The table lists 7 lithium-doped crystals that contain tin. For each crystal it gives the distance to the site's neighbours and change in volume per atom. All values were calculated with r2SCAN+rVV10 in the unnamed plane-wave code.

| crystal | crystal structure | defect | mean distance to neighbours (Å) | change in volume (%) |
|---|---|---|---|---|
| Cu2ZnSnSe4 | I-42m | Li-doped, cell of 32 atoms | 2.45 | -1.75 |
| SiSn6O8 | F-43m | Li-doped, cell of 30 atoms | 1.87 | -4.22 |
| SnS2 | P6_3mc | Li-doped, cell of 24 atoms | 2.55 | -2.85 |
| AuSn | NiAs type | Li-doped, cell of 32 atoms | 2.80 | -0.69 |
| SnSb4Se7 | P-3m1 | Li-doped, cell of 48 atoms | 2.82 | -1.75 |
| Sn | diamond | Li-doped, cell of 32 atoms | 2.63 | -1.15 |
| SnSb2Te2Se2 | R3m | Li-doped, cell of 28 atoms | 2.56 | -2.10 |

The distance to the site's neighbours mostly grows with the change in volume per atom. A few crystals may break this pattern. Compare Li-doped Cu2ZnSnSe4 with Li-doped SnSb2Te2Se2. The change in volume per atom is larger for Li-doped Cu2ZnSnSe4, at -1.75 % against -2.10 %. The distance to the site's neighbours of Li-doped Cu2ZnSnSe4, 2.45 Å, is nevertheless smaller than that of Li-doped SnSb2Te2Se2, 2.56 Å. The distance to the site's neighbours ranges from 1.87 Å to 2.82 Å. The low end is Li-doped SiSn6O8. The high end is Li-doped SnSb4Se7.